The table lists the outward shift of the neighbours and maximum shift of a host atom of 16 silver vacancies, calculated with PBEsol in Quantum ESPRESSO.

| crystal | crystal structure | defect | mean outward shift of neighbours (Å) | max. shift of a host atom (Å) |
|---|---|---|---|---|
| AgW3 | Cu3Au type | Ag vacancy, cell of 31 atoms | -0.05 | 0.0 |
| Cu3Ag | Cu3Au type | Ag vacancy, cell of 31 atoms | -0.07 | 0.1 |
| CrAgS2 | R3m | Ag vacancy, cell of 27 atoms | 0.01 | 0.3 |
| Mg6AgAu | P4/mmm | Ag vacancy, cell of 31 atoms | 0.05 | 0.1 |
| InAg3 | P-3m1 | Ag vacancy (next to 12 Ag), cell of 35 atoms | -0.03 | 0.1 |
| ScAg | CsCl type | Ag vacancy, cell of 31 atoms | -0.06 | 0.1 |
| Ag | fcc | Ag vacancy, cell of 26 atoms | -0.03 | 0.0 |
| Ag3Au | P-6m2 | Ag vacancy (next to 9 Ag and 3 Au), cell of 35 atoms | -0.03 | 0.0 |
| CdAg | CsCl type | Ag vacancy, cell of 31 atoms | -0.11 | 0.1 |
| BaAg5 | P6/mmm | Ag vacancy (8-fold site), cell of 35 atoms | 0.01 | 0.1 |
| AgAuO | Cmme | Ag vacancy, cell of 23 atoms | -0.39 | 0.4 |
| MgAg | R-3m | Ag vacancy, cell of 31 atoms | -0.01 | 0.1 |
| AgAu2 | P-3m1 | Ag vacancy, cell of 26 atoms | -0.04 | 0.0 |
| AgBr | rock salt | Ag vacancy, cell of 31 atoms | 0.07 | 0.1 |
| FeAgO2 | R-3m | Ag vacancy, cell of 27 atoms | 0.01 | 0.0 |
| Ag2F | CdI2 type | Ag vacancy, cell of 26 atoms | 0.03 | 0.1 |

Across this table, outward shift of the neighbours and maximum shift of a host atom are not clearly related. The Ag vacancy in AgBr has the largest outward shift of the neighbours, 0.07 Å, and the Ag vacancy in AgAuO the smallest, -0.39 Å.